For 10 phosphorus-doped crystals we calculated distance to the site's neighbours and change in volume per atom with SevenNet-0+D3(BJ), using SevenNet, and collected the results in the table.

| crystal | crystal structure | defect | mean distance to neighbours (Å) | change in volume (%) |
|---|---|---|---|---|
| Si7SnC8 | Cm | P-doped, cell of 32 atoms | 2.20 | 3.466 |
| TiO2 | P4_2/mnm | P-doped, cell of 24 atoms | 2.36 | 4.032 |
| W3MoS8 | Pmm2 | P-doped, cell of 24 atoms | 2.44 | -0.312 |
| WMo3SeS7 | P3m1 | P-doped, cell of 48 atoms | 2.44 | 0.039 |
| MoSnS4 | P-6m2 | P-doped, cell of 24 atoms | 2.45 | -0.069 |
| CrSi2 | P6_422 | P-doped, cell of 27 atoms | 2.48 | -0.632 |
| MgCdTe2 | R3m | P-doped, +0.75% biaxial strain in the (0001) plane, cell of 28 atoms | 2.50 | -1.466 |
| InSe | R3m | P-doped, cell of 28 atoms | 2.53 | -0.601 |
| BiTe | P-3m1 | P-doped, cell of 36 atoms | 2.75 | -1.538 |
| Bi3Sb3Te5Se4 | P1 | P-doped, cell of 30 atoms | 2.76 | -1.043 |

The largest change in volume per atom in the table belongs to P-doped TiO2, at 4.032 %. At the other end is P-doped BiTe, with -1.538 %. There is a tendency for the distance to the site's neighbours to be smaller in crystals whose change in volume per atom is larger. Compare P-doped TiO2 with P-doped Si7SnC8. With 4.032 %, P-doped TiO2 has a larger change in volume per atom than P-doped Si7SnC8 (3.466 %), and still its distance to the site's neighbours of 2.36 Å is larger than that of P-doped Si7SnC8, which is 2.20 Å. Averaged over the 3 crystals that contain tellurium, the change in volume per atom is -1.349 %, against 0.846 % for the rest.